The table below lists the effective hole mass and mean nearest-neighbour distance of 10 single layers that contain oxygen, as calculated with PBE+D3(BJ) in VASP.

```
crystal	hole mass (mₑ)	mean nearest-neighbour distance (Å)
LiIO4	2.7	1.83
ZnSn3O4	4.3	2.11
TeO2	0.7	1.94
V2O5	3.9	1.70
Si3As2O9	7.9	1.66
WMoO4	0.8	2.04
SI2O6	0.8	1.72
MgSn3O4	3.1	2.11
Hg2GeO4	6.6	1.84
Sn3PbO4	4.4	2.22
```

For this set of crystals, knowing the mean nearest-neighbour distance gives little indication of the effective hole mass.